Calculations with r2SCAN, carried out in the unnamed code, provide the minimum direct gap and formation energy of the 13 crystals of three elements listed below.

| crystal | minimum direct gap (eV) | formation energy (eV/atom) |
|---|---|---|
| Si2GeSn (P31m) | 0.609 | 0.092 |
| GaSb4As5 (Cm) | 1.036 | -0.047 |
| InAlN2 (P-3m1) | 1.891 | -0.575 |
| KMgBi (P4/nmm) | 0.967 | -0.626 |
| Pb7Se2S5 (C2/m) | 0.680 | -0.684 |
| LiInTe2 (I-42d) | 1.911 | -0.784 |
| HfTiS4 (P-4m2) | 0.571 | -1.329 |
| GeSnO4 (Cmmm) | 1.834 | -1.793 |
| Lu2YN3 (Immm) | 0.920 | -2.037 |
| BaSrO4 (Cmmm) | 3.072 | -2.056 |
| LuSbO4 (I4_1/a) | 3.054 | -2.546 |
| Sc2ZnO4 (spinel) | 3.662 | -3.192 |
| LaYO3 (P3m1) | 4.877 | -3.728 |

The formation energy ranges from -3.728 eV/atom for LaYO3 to 0.092 eV/atom for Si2GeSn. In general, crystals with a higher formation energy have a smaller minimum direct gap, although the relation is not strict. The tendency is not followed by GaSb4As5 and HfTiS4. Here GaSb4As5 has the higher formation energy, -0.047 eV/atom compared with -1.329 eV/atom, while its minimum direct gap of 1.036 eV is larger than the value of 0.571 eV for HfTiS4. Lu2YN3 and BaSrO4 have almost equal formation energies, -2.037 eV/atom and -2.056 eV/atom. Their minimum direct gaps, however, are clearly different: 0.920 eV and 3.072 eV. Averaged over the 5 crystals that contain oxygen, the formation energy is -2.663 eV/atom. For the others, the average is -0.749 eV/atom.